# Mean nearest-neighbour distance and effective electron mass for a set of crystals that contain silver

I run LDA calculations in VASP 6.6.1 for 7 crystals that contain silver, and the table shows the resulting mean nearest-neighbour distance and effective electron mass.

<table>
<tr><th>crystal</th><th>mean nearest-neighbour distance (Å)</th><th>electron mass (mₑ)</th></tr>
<tr><td>TaAgO3 (cubic perovskite)</td><td>2.13</td><td>0.32</td></tr>
<tr><td>NaAg2PS4 (P-42_1m)</td><td>2.23</td><td>0.25</td></tr>
<tr><td>AgBiF4 (R-3m)</td><td>2.32</td><td>0.80</td></tr>
<tr><td>Ag2Se (Pn-3m)</td><td>2.39</td><td>0.27</td></tr>
<tr><td>Li5AgCl6 (C2/m)</td><td>2.50</td><td>0.53</td></tr>
<tr><td>YAgTe2 (I-42d)</td><td>2.78</td><td>0.99</td></tr>
<tr><td>LaAgI4 (Pmc2_1)</td><td>2.89</td><td>0.90</td></tr>
</table>

On the whole, the mean nearest-neighbour distance rises with the effective electron mass: where the effective electron mass is larger, the mean nearest-neighbour distance tends to be larger too. TaAgO3 and NaAg2PS4 go against this: TaAgO3 has the larger effective electron mass (0.32 mₑ against 0.25 mₑ), yet its mean nearest-neighbour distance is smaller, 2.13 Å against 2.23 Å. Of all the crystals here, LaAgI4 comes out with the largest mean nearest-neighbour distance (2.89 Å), while TaAgO3 has the smallest (2.13 Å).